The table below lists the density of states near the Fermi level and maximum atomic spin moment of 14 point defects in crystals that contain lanthanum, all calculated with PBEsol in the unnamed code.

| crystal | crystal structure | defect | DOS within 0.4 eV of the Fermi level (states/eV per atom) | max. spin moment of an atom (μB) |
|---|---|---|---|---|
| La3Ni2O6 | I4/mmm | S-doped, cell of 33 atoms | 0.53 | 0.35 |
| SrLaFe2O6 | R32 | La-on-Fe antisite, cell of 40 atoms | 0.36 | 2.76 |
| KLaMoO4 | P4/nmm | In-doped, cell of 28 atoms | 0.30 | 0.50 |
| LaTbCo4 | F-43m | Sr-doped, cell of 24 atoms | 1.97 | 5.85 |
| LaNiO3 | R-3c | H-doped, cell of 40 atoms | 0.38 | 0.00 |
| LaCoSi | P4/nmm | H interstitial, cell of 25 atoms | 0.70 | 0.30 |
| LaMnSi2 | Cmcm | Ce-doped, −1% biaxial strain in the (010) plane, cell of 32 atoms | 0.69 | 1.78 |
| LaNi5 | P6/mmm | Pt-doped, cell of 36 atoms | 1.07 | 0.34 |
| LaRu4P12 | Im-3 | Mn-doped, cell of 34 atoms | 0.26 | 1.62 |
| LaFeO3 | Pnma | N-doped, cell of 40 atoms | 0.52 | 2.49 |
| LaFeSi | P4/nmm | La-on-Fe antisite, cell of 24 atoms | 0.85 | 0.62 |
| LaMn2Ge2 | I4/mmm | In-doped, cell of 25 atoms | 0.72 | 2.11 |
| Ba4LaRu3O12 | C2/m | Mn-doped, cell of 40 atoms | 0.38 | 2.38 |
| La2MgCoO6 | R-3 | Rh-doped, cell of 40 atoms | 0.41 | 0.68 |

- Of the crystals in the table, Sr-doped LaTbCo4 has the largest maximum atomic spin moment, at 5.85 μB, and H-doped LaNiO3 has the smallest maximum atomic spin moment, at 0.00 μB.
- Knowing the density of states near the Fermi level of a crystal here tells us little about its maximum atomic spin moment.
- Averaged over the 3 crystals that contain nickel, the maximum atomic spin moment is 0.23 μB. For the rest it is 1.92 μB.